Comparison of mean nearest-neighbour distance, shear modulus, elastic constant C44 and elastic constant C33 across crystals of three elements

Listed below are the mean nearest-neighbour distance, shear modulus, elastic constant C44 and elastic constant C33 of 14 crystals of three elements. None of the values is taken from experiment: each was calculated with PET-OMat-S+D3(BJ), with UPET 0.3.1 used for the runs.

| crystal | structure | mean nearest-neighbour distance (Å) | shear modulus (GPa) | C44 (GPa) | C33 (GPa) |
|---|---|---|---|---|---|
| Si7SnC8 | R3m | 1.89 | 165.9 | 142 | 517 |
| Si3C3N8 | R3 | 1.44 | 124.8 | 127 | 233 |
| Hf3Si3N8 | P-6 | 1.83 | 40.0 | 38 | 319 |
| Si6GeSn5 | P3m1 | 2.48 | 34.4 | 28 | 126 |
| Hf2Se3S | P-3m1 | 2.62 | 27.4 | 15 | 47 |
| ZrHfS4 | P3m1 | 2.55 | 25.2 | 10 | 46 |
| HfTiS4 | P3m1 | 2.48 | 23.8 | 9 | 47 |
| Bi2Se2O | P4/nmm | 2.59 | 23.4 | 10 | 77 |
| Sn3Se4S2 | R3 | 2.66 | 18.3 | 8 | 27 |
| Zn3HgTe4 | P3m1 | 2.66 | 17.9 | 16 | 89 |
| CsZnSb | P-6m2 | 3.08 | 17.7 | 11 | 36 |
| Hg5TeSe4 | I-4m2 | 2.70 | 13.3 | 20 | 55 |
| Cd2HgTe3 | I-4m2 | 2.83 | 10.0 | 16 | 44 |
| LiAgCl2 | R3m | 2.38 | 4.1 | 4 | 53 |

A tendency can be seen in the table: where the elastic constant C33 is higher, the mean nearest-neighbour distance is usually smaller. Exceptions do occur. For Zn3HgTe4, an elastic constant C33 of 89 GPa is found together with a mean nearest-neighbour distance of 2.66 Å, and for HfTiS4, an elastic constant C33 of 47 GPa together with a mean nearest-neighbour distance of 2.48 Å. Thus Zn3HgTe4 has the higher elastic constant C33, but its mean nearest-neighbour distance is larger.

A second departure from the trend is seen for Hg5TeSe4 and ZrHfS4. Here the higher elastic constant C33 is held by Hg5TeSe4, at 55 GPa as opposed to 46 GPa, whereas its mean nearest-neighbour distance of 2.70 Å is larger than the value of 2.55 Å calculated for ZrHfS4. The largest mean nearest-neighbour distance in the table is found for CsZnSb, at 3.08 Å, and the smallest mean nearest-neighbour distance for Si3C3N8, at 1.44 Å.